# Computed values of band gaps for crystals that contain sulfur

The table below lists the band gaps of 17 crystals that contain sulfur, as calculated with r2SCAN in GPAW 26.7.0. Before the calculations, the structures were relaxed with PBEsol. The mean atomic mass given in the table is derived from the composition rather than from the calculations.

```
crystal             band gap (eV)  mean atomic mass (u)
NaLi2CuS2 (P-6m2)            0.99                 27.42
FeCo3S8 (R-3)                0.00                 40.76
CoS2 (Pa-3)                  0.00                 41.02
YAlS3 (R-3c)                 1.80                 42.41
Cu2SeS (P-6m2)               0.00                 59.53
ZnCd2S3 (Imm2)               1.81                 64.40
LaCuS2 (P2_1/c)              1.55                 66.64
KY3TeSeS3 (P-6)              1.39                 67.62
MgCd3Se2S2 (P3m1)            1.53                 72.95
CdSnS2 (R-3m)                0.38                 73.81
ScInAu2S4 (P222_1)           1.32                 85.24
Cd3HgSeS3 (P3m1)             0.80                 89.12
ZnCd2HgSe3S (Pm)             0.76                 94.97
Cs2PdPt2S4 (C2/m)            1.45                 98.96
TiAu4S4 (I-42m)              0.23                107.11
Tl3SbS3 (R3m)                1.45                118.73
Hg4SeS3 (Pmm2)               0.00                122.19
```

In these data the mean atomic mass shows no consistent dependence on the band gap.